For 9 crystals that contain nitrogen I calculated the volume per atom and density with PBEsol, using VASP. The results are in the table below. I took the mean atomic mass straight from the formula, not from the calculations.

```
crystal	structure	volume per atom (Å³)	mean atomic mass (u)	density (g/cm³)
AlN	P1	10.86	20.49	3.1
Si3N4	I-43d	9.61	20.04	3.5
ScAlN2	Pmc2_1	11.72	24.99	3.5
AlN	Cmc2_1	9.23	20.49	3.7
Ga2AsN	P1	16.27	57.09	5.8
ZrTiN2	R-3m	10.57	41.78	6.6
BiN	CsCl type	15.46	111.49	12.0
HfN	Cmcm	12.82	96.25	12.5
W2N	P-3m1	13.20	127.23	16.0
```

On the whole, mean atomic mass rises with volume per atom in this table, with some exceptions. Ga2AsN does not fit the trend. Compared with W2N, its volume per atom is larger (16.27 Å³ against 13.20 Å³), while its mean atomic mass is lower (57.09 u against 127.23 u).